## Exercise: comparing electron affinity and ionisation energy across sheets that contain selenium

The following table collects the electron affinity and ionisation energy for 18 sheets that contain selenium. Every entry comes from a calculation with HSEsol in VASP 6.6.1. All crystal structures were first relaxed with PBEsol, and the calculations were then done on those structures.

```json
[
  {"crystal": "Ge4Se3S", "electron affinity (eV)": 3.14, "ionisation energy (eV)": 4.5},
  {"crystal": "WTeSe", "electron affinity (eV)": 3.50, "ionisation energy (eV)": 5.2},
  {"crystal": "Mo3Te2Se4", "electron affinity (eV)": 3.60, "ionisation energy (eV)": 5.5},
  {"crystal": "Sc2Te2Se", "electron affinity (eV)": 4.85, "ionisation energy (eV)": 5.6},
  {"crystal": "ZrTiSeS2O3", "electron affinity (eV)": 4.16, "ionisation energy (eV)": 5.6},
  {"crystal": "Zr2Hf2TeSe3S4", "electron affinity (eV)": 5.16, "ionisation energy (eV)": 5.8},
  {"crystal": "MoSe2", "electron affinity (eV)": 3.70, "ionisation energy (eV)": 5.8},
  {"crystal": "Ti4SeS7", "electron affinity (eV)": 5.56, "ionisation energy (eV)": 5.8},
  {"crystal": "Hf3TeSe2S3", "electron affinity (eV)": 4.91, "ionisation energy (eV)": 6.1},
  {"crystal": "ZrHfSe2S2", "electron affinity (eV)": 5.18, "ionisation energy (eV)": 6.3},
  {"crystal": "HfSnSe2S2", "electron affinity (eV)": 6.28, "ionisation energy (eV)": 6.3},
  {"crystal": "Bi2TeSe2", "electron affinity (eV)": 4.77, "ionisation energy (eV)": 6.4},
  {"crystal": "Hf4Se3S5", "electron affinity (eV)": 5.06, "ionisation energy (eV)": 6.4},
  {"crystal": "SiSnSe2S2", "electron affinity (eV)": 5.43, "ionisation energy (eV)": 6.6},
  {"crystal": "TiSe2", "electron affinity (eV)": 5.41, "ionisation energy (eV)": 6.7},
  {"crystal": "SnSeS", "electron affinity (eV)": 5.18, "ionisation energy (eV)": 6.7},
  {"crystal": "TiSeS", "electron affinity (eV)": 5.54, "ionisation energy (eV)": 6.8},
  {"crystal": "Hf4SeS7", "electron affinity (eV)": 5.05, "ionisation energy (eV)": 6.8}
]
```

- Of all the crystals listed, HfSnSe2S2 has the largest electron affinity, 6.28 eV, while Ge4Se3S has the smallest, 3.14 eV.
- In most rows, the electron affinity is larger when the ionisation energy is higher. This is a tendency rather than a strict rule.
- Compare Hf4SeS7 and Ti4SeS7. Hf4SeS7 has the higher ionisation energy, 6.8 eV against 5.8 eV. But its electron affinity, 5.05 eV, is smaller than the 5.56 eV of Ti4SeS7.
- If we pick out the 3 crystals that contain tin, their mean electron affinity is 5.63 eV, compared with 4.64 eV for the remaining ones.